### Computed band gap, electron affinity and ionisation energy for films that contain selenium

The table lists 6 films that contain selenium with their band gap, electron affinity and ionisation energy. All values were calculated with PBE in CP2K. The crystal structures were relaxed beforehand with another method, PBEsol.

| crystal | crystal structure | film | band gap (eV) | electron affinity (eV) | ionisation energy (eV) |
|---|---|---|---|---|---|
| Cd5Se2S3(11-20) | R3m | 6.3 Å | 1.7 | 4.0 | 5.767 |
| CsBSe3(001) | P2_1/c | 8.9 Å | 1.7 | 2.8 | 4.505 |
| Cd5Te2SeS2(11-20) | R3m | 6.5 Å | 1.6 | 3.7 | 5.317 |
| MgZn2Te2Se(010) | Imm2 | 6.4 Å | 1.5 | 3.7 | 5.196 |
| Pb5Se2S3(11-20) | R-3m | 8.5 Å | 1.2 | 3.4 | 4.625 |
| HgSe(10-10) | P3_121 | 13.5 Å | 0.9 | 4.7 | 5.574 |

The electron affinity is largest for HgSe(10-10) (4.7 eV) and smallest for CsBSe3(001) (2.8 eV). In general, a higher ionisation energy goes with a larger electron affinity. An exception to the trend: Cd5Se2S3(11-20) has a higher ionisation energy than HgSe(10-10) (5.767 eV against 5.574 eV), but a smaller electron affinity (4.0 eV against 4.7 eV).